## Calculated mean nearest-neighbour distance and density of crystals with the antifluorite structure

The following table contains the calculated mean nearest-neighbour distance and density for 14 crystals with the antifluorite structure. All values were obtained with r2SCAN in VASP.

| crystal | mean nearest-neighbour distance (Å) | density (g/cm³) |
|---|---|---|
| Cu2S | 2.39 | 6.250 |
| Ir2P | 2.41 | 16.078 |
| Ca2Ge | 3.11 | 2.738 |
| Ca2Si | 3.10 | 1.952 |
| Ca2C | 2.72 | 2.482 |
| Cu2C | 2.14 | 7.664 |
| Ca2Pb | 3.29 | 4.353 |
| Rb2O | 2.93 | 4.021 |
| Ni2P | 2.25 | 7.002 |
| Cu2Se | 2.50 | 7.094 |
| Zn2C | 2.24 | 6.883 |
| Cu2O | 2.21 | 7.170 |
| Cu2Te | 2.65 | 7.383 |
| Rb2S | 3.37 | 2.870 |

A tendency was seen for the mean nearest-neighbour distance to be smaller in crystals with a higher density. The trend was broken by Ca2Pb and Ca2C: although the density was higher for Ca2Pb (4.353 g/cm³) than for Ca2C (2.482 g/cm³), the mean nearest-neighbour distance of Ca2Pb was larger, at 3.29 Å against 2.72 Å. Another exception concerned Cu2Te and Zn2C. The density of Cu2Te, 7.383 g/cm³, was higher than the 6.883 g/cm³ of Zn2C, whereas its mean nearest-neighbour distance, 2.65 Å, was larger than the 2.24 Å found for Zn2C. The series Ca2C 2.72 Å, Ca2Si 3.10 Å, Ca2Ge 3.11 Å differed only in one element, taken from successive rows of the same group, and the mean nearest-neighbour distance grew monotonically. The mean nearest-neighbour distance ranged from 2.14 Å for Cu2C to 3.37 Å for Rb2S.